Below are the density of states near the Fermi level and Fermi velocity of 9 crystals with the hcp structure. The calculations used PBEsol+SOC as implemented in GPAW 26.7.0. Structure relaxation was done separately, with PBEsol, before these runs.

```
crystal  DOS within 0.2 eV of the Fermi level (states/eV per atom)  mean Fermi velocity (×10⁵ m/s)
Y                                                              1.9                             2.6
Ti                                                             1.1                             2.8
Ir                                                             1.2                             5.0
Zn                                                             0.2                            14.5
Ru                                                             0.8                             7.0
Pt                                                             1.6                             3.6
Ce                                                             2.9                             2.4
Fe                                                             1.2                             3.7
Lu                                                             1.6                             2.9
```

The Fermi velocity is highest for Zn, at 14.5 ×10⁵ m/s, and lowest for Ce, at 2.4 ×10⁵ m/s. Compared pair by pair, the crystal whose density of states near the Fermi level is higher usually has the lower Fermi velocity. Pt and Ti go against this tendency. Pt has the higher density of states near the Fermi level (1.6 states/eV per atom against 1.1 states/eV per atom), yet its Fermi velocity is higher: 3.6 ×10⁵ m/s against 2.8 ×10⁵ m/s.